**Films that contain silicon: electron affinity and minimum direct gap**

Below are 15 films that contain silicon. Their electron affinity and minimum direct gap were calculated using HSE06@PBE as implemented in GPAW. Before the calculations, the structures were relaxed using PBE.

\begin{tabular}{lrrrr}
\hline
crystal & crystal structure & film & electron affinity (eV) & minimum direct gap (eV) \\
\hline
MgSiO3(100) & C2/m & 12.6 Å & 2.78 & 6.47 \\
ZrSiO4(001) & I4\_1/a & 10.6 Å & 2.62 & 6.15 \\
HfSiO4(100) & I-4m2 & 5.6 Å & 2.27 & 5.27 \\
LiSi2N3(110) & Cmc2\_1 & 9.2 Å & 1.48 & 5.18 \\
Si2CN4(100) & Aea2 & 11.1 Å & 2.32 & 5.16 \\
LaNbSi2O8(100) & I-4m2 & 6.9 Å & 3.92 & 4.53 \\
SiS2(110) & I-42d & 10.0 Å & 3.94 & 3.61 \\
Si2SeO3(0001) & – & 7 Å, Se at the surface & 3.70 & 3.45 \\
Si5Se2S8(110) & – & 10 Å, Se at the surface & 3.88 & 3.20 \\
MgSiN2(11-20) & R3m & 7.7 Å & 2.97 & 2.79 \\
SiGe2Sn(110) & I-42d & 6.3 Å, H-capped & 3.22 & 2.02 \\
Si5Ge(100) & Imm2 & 7.8 Å, H-capped & 3.20 & 1.90 \\
Si3Sn(11-20) & R3m & 8.1 Å, H-capped & 3.26 & 1.76 \\
SiGe2Sn3C6(010) & Cm & 15.3 Å & 4.29 & 1.36 \\
SiSnSeO3(100) & – & 9 Å, Se at the surface & 4.61 & 0.91 \\
\hline
\end{tabular}

The electron affinity generally runs against the minimum direct gap: where one is larger, the other is usually smaller. The tendency does not hold for LaNbSi2O8(100) against Si5Ge(100): the minimum direct gap is larger for LaNbSi2O8(100) (4.53 eV against 1.90 eV), whereas its electron affinity is larger (3.92 eV against 3.20 eV).